# Crystals with the cubic perovskite structure compared by density and lattice parameter a

GPAW calculations with PBEsol+D3 gave the density and lattice parameter a of the 7 crystals with the cubic perovskite structure in the table. The mean atomic mass is taken from the formula, not computed.

```
crystal  density (g/cm³)  a (Å)  mean atomic mass (u)
SrFeO3               5.9   3.78                    38
KAlO3                3.5   3.80                    23
SrNbO3               5.9   4.00                    46
HfPbO3              10.4   4.11                    87
PbZrO3               8.2   4.12                    69
CsPbBr3              4.9   5.80                   116
CsSnI3               4.7   6.07                   126
```

On the whole, the lattice parameter a is larger for crystals whose mean atomic mass is higher. An exception: SrFeO3 has a higher mean atomic mass than KAlO3 (38 u against 23 u), yet its lattice parameter a is smaller (3.78 Å against 3.80 Å). The lattice parameter a ranges from 3.78 Å for SrFeO3 to 6.07 Å for CsSnI3.